The band gap, mean nearest-neighbour distance and work function of films that contain calcium

This table collects calculated band gap, mean nearest-neighbour distance and work function for 10 films that contain calcium. The calculations were carried out in the unnamed plane-wave code with r2SCAN.

| crystal | crystal structure | film | band gap (eV) | mean nearest-neighbour distance (Å) | work function (eV) |
|---|---|---|---|---|---|
| CaRu2O6(11-20) | P-31m | 7.8 Å | 0.0 | 1.9022 | 5.1 |
| CaRuO3(100) | Pnma | 8.3 Å | 0.0 | 2.0045 | 4.4 |
| Ca2Mg3Cu20P10(001) | – | 9 Å, Ca at the surface | 0.0 | 2.3161 | 4.2 |
| CaCo2Si2(100) | – | 10 Å, Co at the surface | 0.0 | 2.3747 | 4.1 |
| CaZnNiP2(100) | I-4m2 | 5.8 Å | 0.0 | 2.4153 | 4.2 |
| Ca3Ag3SbAs2(10-10) | P-62m | 12.5 Å | 0.0 | 2.7942 | 2.2 |
| CaGa2(10-10) | – | 8 Å, Ga at the surface | 0.0 | 2.8268 | 4.6 |
| CaGaSn(10-10) | – | 8 Å, Sn at the surface | 0.0 | 2.8661 | 4.7 |
| CaSb2(010) | P2_1/m | 4.3 Å | 0.0 | 2.9533 | 4.4 |
| CaLi2(10-10) | P6_3/mmc | 5.3 Å | 0.0 | 3.1718 | 2.8 |

I could not find a clear connection between the mean nearest-neighbour distance and the work function in these results.